Transverse speed of sound, bulk modulus, shear modulus and mean nearest-neighbour distance of crystals of three elements

The table lists the transverse speed of sound, bulk modulus, shear modulus and mean nearest-neighbour distance of 11 crystals of three elements, calculated with MACE-MPA-0+D3(BJ) in MACE 0.3.16.

| crystal | transverse speed of sound (km/s) | bulk modulus (GPa) | shear modulus (GPa) | mean nearest-neighbour distance (Å) |
|---|---|---|---|---|
| Hg7Te5Se2 (Cm) | 1.3 | 39.17 | 12.10 | 2.76 |
| In3SbAs2 (Pm) | 1.8 | 50.50 | 17.67 | 2.68 |
| MgZnSe2 (R3m) | 2.2 | 56.42 | 20.51 | 2.49 |
| Y7AlN8 (Cm) | 3.3 | 115.66 | 52.66 | 2.16 |
| Hf3Si3N8 (R3) | 3.3 | 168.97 | 82.94 | 1.79 |
| Zn3Be2O5 (Imm2) | 3.6 | 150.58 | 64.29 | 1.77 |
| SiSn3O8 (Immm) | 3.7 | 201.03 | 89.09 | 1.91 |
| TiSiC2 (P6_3mc) | 3.9 | 178.74 | 54.51 | 1.91 |
| Ge3N2O3 (Cmcm) | 3.9 | 153.28 | 85.13 | 1.91 |
| Al4GaP5 (Imm2) | 4.0 | 98.15 | 43.02 | 2.36 |
| TiSiO4 (I4_1md) | 5.8 | 257.52 | 143.06 | 1.80 |

The mean nearest-neighbour distance ranges from 1.77 Å for Zn3Be2O5 to 2.76 Å for Hg7Te5Se2. In general, the mean nearest-neighbour distance decreases as the shear modulus increases, though not in every case. SiSn3O8 and Zn3Be2O5 go against this. SiSn3O8 has the higher shear modulus (89.09 GPa against 64.29 GPa), yet its mean nearest-neighbour distance, 1.91 Å, is larger than that of Zn3Be2O5, 1.77 Å.